We begin with a table of 17 sheets that contain chromium and their mean nearest-neighbour distance, density of states near the Fermi level and maximum atomic spin moment. The values come from calculations with rev-vdW-DF2, carried out in VASP.

| crystal | form | mean nearest-neighbour distance (Å) | DOS within 0.2 eV of the Fermi level (states/eV per atom) | max. spin moment of an atom (μB) |
|---|---|---|---|---|
| CrCuTe2 | 3 layers | 2.63 | 0.62 | 3.01 |
| CrPI | turned 180°, P over Cr | 2.50 | 0.61 | 2.37 |
| CrTeSe | 2 layers | 2.54 | 0.55 | 2.59 |
| CrTe2 | 5 layers | 2.68 | 0.54 | 2.70 |
| NbCrTe4 | single layer | 2.72 | 0.51 | 2.55 |
| CrAsSe4 | 2 layers | 2.48 | 0.49 | 2.31 |
| CrPt3Se8 | single layer | 2.52 | 0.48 | 2.73 |
| CrSbS3 | 3 layers | 2.41 | 0.45 | 2.89 |
| NbCrSe2S2 | 2 layers | 2.43 | 0.44 | 2.40 |
| NbCrSe4 | single layer | 2.52 | 0.44 | 2.46 |
| TiCrTe4 | 2 layers | 2.71 | 0.41 | 2.65 |
| HfCrTe2S2 | 2 layers | 2.53 | 0.40 | 2.58 |
| TaCrSe4 | 2 layers | 2.52 | 0.38 | 2.59 |
| TiCrS4 | 2 layers | 2.35 | 0.34 | 2.18 |
| TaCrTe4 | single layer | 2.71 | 0.31 | 2.68 |
| CrBiS2Br2 | 2 layers | 2.59 | 0.24 | 2.98 |
| MnCrP2S6 | 2 layers | 2.15 | 0.22 | 3.94 |

In this table the mean nearest-neighbour distance and the density of states near the Fermi level show no clear relation to each other. The density of states near the Fermi level of CrCuTe2, 0.62 states/eV per atom, is the highest in the table, while that of MnCrP2S6, 0.22 states/eV per atom, is the lowest.